**Computed densities of states near the Fermi level for crystals that contain nickel**

Below are 10 crystals that contain nickel. The columns give their densities of states near the Fermi level. These values come from r2SCAN calculations in Quantum ESPRESSO 7.5. Before these calculations, the structures had been relaxed with PBEsol. The mean atomic mass does not come from the calculations. The formula fixes it.

```
crystal           mean atomic mass (u)  DOS within 0.2 eV of the Fermi level (states/eV per atom)
Mn2FeNi (P4mm)                   56.10                                                      0.925
MnNi6Pt (P4/mmm)                 75.27                                                      1.051
Co2NiAg (P4/mmm)                 71.11                                                      0.980
AlNi (Pnma)                      42.84                                                      0.338
MnCoNi2 (Pmmm)                   57.81                                                      0.512
CoNi3 (C2/m)                     58.75                                                      1.101
Mn3NiN (Pm-3m)                   47.50                                                      0.482
NiRuSi4 (P4/mmm)                 45.35                                                      0.338
Ni6Si2C (P-62m)                  46.70                                                      0.265
Fe3NiN (Pm-3m)                   48.05                                                      0.644
```

The mean atomic mass mostly grows with the density of states near the Fermi level. A few crystals may break this pattern. An exception: AlNi has a density of states near the Fermi level of 0.338 states/eV per atom, above the 0.265 states/eV per atom of Ni6Si2C. Its mean atomic mass, 42.84 u, is lower than the 46.70 u of Ni6Si2C.